## Table of Young's modulus and elastic constant C33 for crystals that contain molybdenum

Below are 10 crystals that contain molybdenum. For each one the Young's modulus and elastic constant C33 were calculated with PET-OMAD-S, using UPET 0.3.1.

| crystal | structure | Young's modulus (GPa) | C33 (GPa) |
|---|---|---|---|
| SrMoO4 | I4_1/a | 84 | 99.98 |
| MoSb | WC type | 190 | 276.53 |
| Ta3ZnMo3Ge | R3 | 243 | 309.87 |
| TaWMoAs3 | P3m1 | 252 | 375.88 |
| TaMo3 | P4/mmm | 225 | 389.40 |
| HfVMoC2 | R3m | 269 | 389.94 |
| TaMoN | R3m | 272 | 465.37 |
| WMoSi4 | P4/mmm | 389 | 495.56 |
| HfW2Mo3N6 | P-3m1 | 497 | 669.67 |
| V3MoN4 | P-6m2 | 570 | 803.03 |

V3MoN4 has the highest Young's modulus in the table, 570 GPa. The lowest Young's modulus belongs to SrMoO4, with 84 GPa. Sort the crystals by Young's modulus. The elastic constant C33 then mostly grows as well. So a higher Young's modulus tends to mean a higher elastic constant C33. Ta3ZnMo3Ge has a higher Young's modulus than TaMo3 (243 GPa against 225 GPa). Yet its elastic constant C33 is lower: 309.87 GPa against 389.40 GPa. Now group the crystals. Those that contain nitrogen number 3. Their Young's modulus averages 446 GPa, against 236 GPa for the others.